The table lists phonon-limited resistivity at 300 K, mean nearest-neighbour distance, formation energy and density of states near the Fermi level for 11 crystals of space group I4/mmm, calculated with r2SCAN in the unnamed plane-wave code.

```
crystal   resistivity from phonons at 300 K (μΩ cm)  mean nearest-neighbour distance (Å)  formation energy (eV/atom)  DOS within 0.2 eV of the Fermi level (states/eV per atom)
Ti4CN2                                           39                                2.078                       −1.48                                                      0.588
Ti3VC4                                           30                                2.129                       −0.93                                                      0.300
ZrCu2Si2                                         26                                2.424                       −0.50                                                      0.245
HfRu2Si2                                         21                                2.484                       −0.78                                                      0.303
CaNi2Ge2                                         18                                2.503                       −0.56                                                      0.591
ScCu2                                            13                                2.657                       −0.26                                                      0.354
Ta3Cu2                                           24                                2.677                        0.04                                                      0.526
Ta2V                                             27                                2.733                        0.03                                                      1.481
Ta3Mo2                                           10                                2.767                       −0.17                                                      0.882
BaAl4                                            23                                2.870                       −0.28                                                      0.243
InAg3                                             5                                2.952                       −0.05                                                      0.278
```

The phonon-limited resistivity at 300 K is highest for Ti4CN2, at 39 μΩ cm, and lowest for InAg3, at 5 μΩ cm. The mean nearest-neighbour distance is mostly smaller where the phonon-limited resistivity at 300 K is higher. Against this tendency, the phonon-limited resistivity at 300 K of Ta2V exceeds that of HfRu2Si2 (27 μΩ cm against 21 μΩ cm), while its mean nearest-neighbour distance is larger: 2.733 Å against 2.484 Å. BaAl4 and ScCu2 are another exception. BaAl4 has the higher phonon-limited resistivity at 300 K (23 μΩ cm against 13 μΩ cm), yet its mean nearest-neighbour distance is larger than that of ScCu2 (2.870 Å against 2.657 Å).